Calculations with PBEsol in VASP 6.6.1 gave the electron affinity and band gap of 7 films with (010) faces, which are listed in the table.

```
crystal	crystal structure	film	electron affinity (eV)	band gap (eV)
LiYO2(010)	P2_1/c	15.2 Å	1.5	3.06
AlIn2SbP2(010)	Imm2	10.6 Å	4.3	0.34
ScAlInN3(010)	Imm2	4.5 Å	3.0	1.33
Si3Ge(010)	Pmc2_1	6.7 Å, H-capped	3.6	0.97
SiGe2Sn(010)	Fmm2	14.8 Å, H-capped	4.1	0.26
SnSiO4(010)	P2_12_12	9.8 Å	5.2	1.89
TiO2(010)	Pbca	9.2 Å	5.3	2.59
```

- The largest band gap in the table belonged to LiYO2(010) (3.06 eV), the smallest to SiGe2Sn(010) (0.26 eV).
- Knowing the electron affinity of a crystal here gave no clear indication of its band gap.
- The mean band gap was 2.51 eV for the 3 crystals that contain oxygen and 0.72 eV for the rest.